Maximum atomic spin moments of crystals of four elements

Here we look at 15 crystals of four elements. Their maximum atomic spin moments were calculated with r2SCAN in GPAW 26.7.0 and are given in the table. We took the crystal structures as relaxed beforehand with rev-vdW-DF2. We list the mean atomic mass for reference. It is worked out from the formula, not from the calculations.

```
crystal    structure  mean atomic mass (u)  max. spin moment of an atom (μB)
TaReSe2S2      P-6m2                  98.2                              0.57
V2WMoS8        P-6m2                  53.2                              0.93
VMoSe2S2       P-6m2                  61.5                              0.98
VWTe2Se2        P3m1                 108.0                              1.07
VWTeSe3         P3m1                  99.9                              1.12
NbFeSe2S2       P2/m                  61.8                              1.13
VPt2Se3S3       P3m1                  86.0                              1.45
V2PtSnSe8       P3m1                  87.3                              1.50
VPtSnSe6        P3m1                  93.2                              1.61
VGe2SbTe5       P3m1                 106.2                              2.22
LiAgReI6          R3                 118.0                              2.25
CrGaS2Br2       Pmm2                  57.6                              2.79
CrGaS2I2        Pmm2                  73.3                              2.80
InFeTeSe        P3m1                  94.3                              2.85
FeCuTeSe        Pmm2                  81.5                              3.23
```

We see no clear link between the mean atomic mass and the maximum atomic spin moment among these crystals.